This entry covers 11 crystals that contain hafnium. Their maximum zone-centre phonon frequency without LO shift, Young's modulus and bulk modulus were calculated with PET-MAD-S 1.6+D3(BJ), using UPET.

| crystal | structure | max. phonon at Γ, no LO shift (cm⁻¹) | Young's modulus (GPa) | bulk modulus (GPa) |
|---|---|---|---|---|
| ZrHfI8 | P2 | 221.2 | 19.74 | 12 |
| HfPtSe4 | P2/m | 224.6 | 51.44 | 36 |
| HfTiI8 | P2 | 276.0 | 20.28 | 13 |
| ZrHfBr8 | P2 | 278.4 | 19.49 | 13 |
| HfPtSi | half-Heusler | 285.8 | 184.81 | 178 |
| HfSnSe3S | P3m1 | 294.6 | 53.68 | 37 |
| Hf3Se2S4 | C2/m | 315.9 | 48.90 | 30 |
| ZrHfSeS3 | Pm | 316.6 | 55.13 | 35 |
| ZrHf3Se3S5 | Pm | 318.2 | 56.78 | 35 |
| HfTiCl8 | P2 | 449.0 | 20.35 | 13 |
| Hf3Si3N8 | P-6 | 992.2 | 127.44 | 143 |

HfPtSi has the highest Young's modulus in the table, at 184.81 GPa. ZrHfBr8 has the lowest, at 19.49 GPa. Sorting by Young's modulus roughly sorts by bulk modulus in the same direction. The match is not exact. Compare ZrHf3Se3S5 with HfSnSe3S. The Young's modulus of ZrHf3Se3S5 is higher, at 56.78 GPa versus 53.68 GPa. Its bulk modulus, at 35 GPa versus 37 GPa, is lower all the same.